## Crystals of three elements compared by elastic constant C11, Debye temperature and minimum direct gap

The table lists elastic constant C11, Debye temperature and minimum direct gap for 11 crystals of three elements, all computed with PBEsol in VASP.

```
crystal                C11 (GPa)  elastic Debye temperature (K)  minimum direct gap (eV)
Ag3SBr (R3)                85.91                            171                      0.8
NaSbTe2 (R-3m)             63.21                            191                      1.0
Sr2PI (R-3m)               63.68                            223                      1.5
NaSrAs (half-Heusler)      61.23                            242                      1.5
MgHfSe3 (R-3)             104.44                            251                      1.7
MgTiSe3 (R-3)             102.99                            287                      0.6
SrMoO4 (I4_1/a)           120.18                            363                      3.7
GeSnO4 (I4_1/a)           374.30                            440                      1.2
Hf3Si3N8 (R3)             253.58                            468                      2.7
MgSnO3 (R-3)              288.56                            554                      2.9
ScBO3 (R-3c)              339.17                            746                      4.2
```

The minimum direct gap ranges from 0.6 eV for MgTiSe3 to 4.2 eV for ScBO3. Crystals with a larger minimum direct gap mostly have a higher Debye temperature too. An exception: Sr2PI has a larger minimum direct gap than MgTiSe3 (1.5 eV, 0.6 eV), and still its Debye temperature is lower (223 K, 287 K). MgHfSe3 and GeSnO4 also break the trend: MgHfSe3 has the larger minimum direct gap (1.7 eV against 1.2 eV), yet its Debye temperature is lower (251 K against 440 K).